## Table of mean nearest-neighbour distance, effective electron mass and band gap across sheets that contain tellurium

The following table gives calculated mean nearest-neighbour distance, effective electron mass and band gap for 10 sheets that contain tellurium. The calculations used r2SCAN and were carried out in VASP 6.6.1.

| crystal | mean nearest-neighbour distance (Å) | electron mass (mₑ) | band gap (eV) |
|---|---|---|---|
| WMoTe2Se2 | 2.60 | 0.45 | 1.36 |
| W2Mo2Te4SeS3 | 2.53 | 0.53 | 1.22 |
| Al4Te2SeS | 2.50 | 0.45 | 1.73 |
| BiAs5Te7Se2 | 2.69 | 0.15 | 0.64 |
| W2MoTe4Se2 | 2.64 | 0.41 | 1.22 |
| Bi2Sb2Te3Se3 | 2.90 | 0.13 | 0.62 |
| Bi4Te3Se3 | 2.99 | 0.12 | 1.10 |
| Mo4TeSe4S3 | 2.47 | 0.51 | 1.52 |
| Ga4TeSe2S | 2.44 | 0.23 | 1.90 |
| Ga8Te2Se5S | 2.45 | 0.20 | 2.22 |

Of the crystals listed, Ga8Te2Se5S has the largest band gap (2.22 eV) and Bi2Sb2Te3Se3 has the smallest band gap (0.62 eV). The table shows an inverse tendency between mean nearest-neighbour distance and band gap. A larger mean nearest-neighbour distance mostly comes with a smaller band gap. When WMoTe2Se2 and W2Mo2Te4SeS3 are compared, the tendency is reversed: WMoTe2Se2 has the larger mean nearest-neighbour distance, 2.60 Å against 2.53 Å, yet its band gap is larger, 1.36 eV against 1.22 eV. The mean band gap is 0.79 eV among the 3 crystals that contain bismuth and 1.60 eV among those that do not. Mo4TeSe4S3 and Ga8Te2Se5S are close in mean nearest-neighbour distance, at 2.47 Å and 2.45 Å, while their band gap differs noticeably: 1.52 eV for Mo4TeSe4S3, 2.22 eV for Ga8Te2Se5S.